## Results for crystals of space group P-6m2 that contain nitrogen: Poisson's ratio and basal-plane phonon-limited resistivity at 300 K

Calculations with r2SCAN in the unnamed code were made for 7 crystals of space group P-6m2 that contain nitrogen, and the Poisson's ratio and basal-plane phonon-limited resistivity at 300 K obtained from them are listed below.

| crystal | Poisson's ratio | basal-plane phonon-limited resistivity at 300 K (μΩ cm) |
|---|---|---|
| TiTaN2 | 0.27 | 49.3 |
| TiMoN2 | 0.22 | 83.3 |
| Ta2NbCN2 | 0.23 | 17.2 |
| Mo2AsN | 0.28 | 40.3 |
| TiNb2N3 | 0.24 | 43.4 |
| Nb2VCN2 | 0.24 | 13.5 |
| NbMo2CN2 | 0.22 | 14.5 |

Between the basal-plane phonon-limited resistivity at 300 K and the Poisson's ratio, no clear relation could be made out for these crystals.